Listed below are 15 crystals that contain indium together with their shear modulus, c-axis lattice thermal conductivity at 300 K and Poisson's ratio, as calculated with PET-OMAD-S using UPET 0.3.1.

```
crystal,shear modulus (GPa),c-axis lattice thermal conductivity at 300 K (W/(m K)),Poisson's ratio
GaIn3Cd2O8 (R-3m),39.1,11.4,0.37
ScInN2 (P-4m2),43.1,36.8,0.36
Ga2In5N7 (R3m),57.0,33.8,0.32
AlIn2P3 (P3m1),33.1,21.4,0.30
Al2InP3 (I-4m2),36.1,18.1,0.30
AlIn4As5 (R3m),26.0,10.0,0.30
AlIn2P3 (I-4m2),33.7,22.7,0.29
In4SbAsP2 (I-42m),25.6,12.3,0.29
In5Sb4As (R3m),20.7,7.8,0.29
AlIn3Sb4 (P3m1),20.9,6.0,0.29
Ga2In5P7 (R3m),33.2,23.3,0.29
InAlSb2 (P-4m2),24.1,11.3,0.28
Al2InSb3 (I-4m2),25.0,9.7,0.27
KInSe2 (I4/mcm),12.5,3.3,0.26
InBSbP (P3m1),42.6,17.8,0.26
```

Of all entries, ScInN2 shows the highest c-axis lattice thermal conductivity at 300 K and KInSe2 the lowest, with values of 36.8 W/(m K) and 3.3 W/(m K). The table shows a tendency for the shear modulus to be higher in crystals whose c-axis lattice thermal conductivity at 300 K is higher.

AlIn2P3 (P3m1) and GaIn3Cd2O8 run against this tendency. AlIn2P3 (P3m1) has the higher c-axis lattice thermal conductivity at 300 K of the two (21.4 W/(m K) and 11.4 W/(m K)), while its shear modulus is lower (33.1 GPa and 39.1 GPa). The 6 crystals that contain antimony have a mean c-axis lattice thermal conductivity at 300 K of 10.8 W/(m K), while the others average 20.1 W/(m K).